Volume per atom and net spin moment per atom outside the frozen 4f shells across crystals of space group P6/mmm

Table entries give the volume per atom and net spin moment per atom outside the frozen 4f shells for 14 crystals of space group P6/mmm. These values come from PBE calculations carried out in VASP. Mean atomic masses are taken from the formula of each crystal. These calculations say nothing about whether every crystal listed can be made. Some of the crystals exist only on paper.

```
crystal     volume per atom (Å³)  net moment per atom, without frozen 4f (μB)  mean atomic mass (u)
PrMn3NiC                   13.58                                         1.16                 62.74
Nd3Mn11B4                  13.53                                         0.69                 60.02
TmCo4B                     12.16                                         0.64                 69.25
ErCo4B                     12.17                                         0.63                 68.97
HoCo4C                     11.96                                         0.47                 68.78
DyGa2Co3                   14.84                                         0.17                 79.79
TbCr6Ge6                   14.48                                         0.00                 69.75
TbMn6Ge6                   14.61                                         0.00                 71.10
DyMn6Ge6                   14.57                                         0.00                 71.38
PrCoNi3C                   12.87                                         0.00                 64.66
TmFe6Sn6                   17.41                                         0.00                 93.56
HoV6Si2Pb4                 18.04                                         0.00                104.27
HoIn6Ni6                   16.79                                         0.00                 92.77
ErNi6Si6                   12.65                                         0.00                 52.92
```

The volume per atom ranges from 11.96 Å³ for HoCo4C to 18.04 Å³ for HoV6Si2Pb4. Where the volume per atom is larger, the mean atomic mass is mostly higher too. The tendency does not hold for PrMn3NiC and TmCo4B: PrMn3NiC has the larger volume per atom, 13.58 Å³ against 12.16 Å³, but a lower mean atomic mass, 62.74 u against 69.25 u. A mean volume per atom of 12.80 Å³ is found for the 5 crystals that contain cobalt. The rest of the table gives a mean of 15.07 Å³.